### Debye temperature and volume per atom of crystals that contain gallium

Each row holds one of 17 crystals that contain gallium, together with its Debye temperature and volume per atom. The values come from GFN1-xTB calculations run in tblite 0.8.0.

| crystal | structure | elastic Debye temperature (K) | volume per atom (Å³) |
|---|---|---|---|
| GaInAs2 | P-4m2 | 211.9 | 25.19 |
| GaIn4AsP4 | R3m | 257.0 | 25.81 |
| AlGa4As5 | I-4 | 279.4 | 23.55 |
| AlGa5As6 | R3 | 284.0 | 23.62 |
| Ga3InAs2P2 | Fmm2 | 299.9 | 23.59 |
| Al3Ga3SbAs3P2 | Cm | 306.2 | 23.05 |
| Al4GaAs5 | Imm2 | 309.5 | 22.14 |
| Al4GaIn3As2P6 | Cm | 312.4 | 23.17 |
| Al2Ga2SbAsP2 | Pm | 320.8 | 23.18 |
| Al6GaAs6N | Cm | 328.2 | 20.13 |
| AlGa3O6 | R3 | 330.5 | 10.33 |
| Al3Ga5As4P4 | Cm | 335.5 | 22.46 |
| Al4GaAs4P | I-4 | 336.1 | 21.96 |
| Al2GaAs2P | P1 | 337.8 | 22.04 |
| Ga3AsP2 | I-4m2 | 339.2 | 22.96 |
| Al5GaAs3P3 | Cm | 376.9 | 21.67 |
| Al2Ga3InP6 | Pm | 379.0 | 22.54 |

On the whole, Debye temperature and volume per atom move in opposite directions: where the Debye temperature is higher, the volume per atom tends to be smaller. Against this tendency, Al2Ga3InP6 has a higher Debye temperature than Al6GaAs6N (379.0 K against 328.2 K) but a larger volume per atom (22.54 Å³ against 20.13 Å³). Of all entries, GaIn4AsP4 has the largest volume per atom (25.81 Å³) and AlGa3O6 the smallest (10.33 Å³).